Crystals of space group Pm that contain sulfur and their transverse speed of sound, mean nearest-neighbour distance and bulk modulus

Let's start with the table. It has 11 crystals of space group Pm that contain sulfur, and the transverse speed of sound, mean nearest-neighbour distance and bulk modulus for each come from calculations with MACE-MPA-0 in MACE.

| crystal | transverse speed of sound (km/s) | mean nearest-neighbour distance (Å) | bulk modulus (GPa) |
|---|---|---|---|
| ZrSi4Sn3S2O14 | 2.89 | 1.7472 | 83.32 |
| Fe2TeSeS2 | 3.10 | 2.3043 | 95.82 |
| MgZn5Se3S3 | 2.49 | 2.4108 | 58.81 |
| Zn4TeSe2S | 2.14 | 2.4507 | 53.37 |
| ReMoSbS2 | 2.44 | 2.4557 | 80.82 |
| Zn2Cd2Se3S | 1.94 | 2.4851 | 49.47 |
| GaInTeS | 1.49 | 2.5365 | 23.35 |
| Mg4TeSe2S | 2.28 | 2.5701 | 44.02 |
| Cd8Te3Se2S3 | 1.64 | 2.6658 | 41.02 |
| Rb2Y2S3O | 2.53 | 2.7031 | 38.83 |
| SnPbTeS | 1.35 | 2.8710 | 24.11 |

A crystal with a higher bulk modulus here usually has a smaller mean nearest-neighbour distance, though it isn't a strict rule. Against the trend, Cd8Te3Se2S3 has a higher bulk modulus than GaInTeS, 41.02 GPa against 23.35 GPa, and a mean nearest-neighbour distance that is larger, 2.6658 Å against 2.5365 Å. For mean nearest-neighbour distance, the two ends are SnPbTeS at 2.8710 Å and ZrSi4Sn3S2O14 at 1.7472 Å.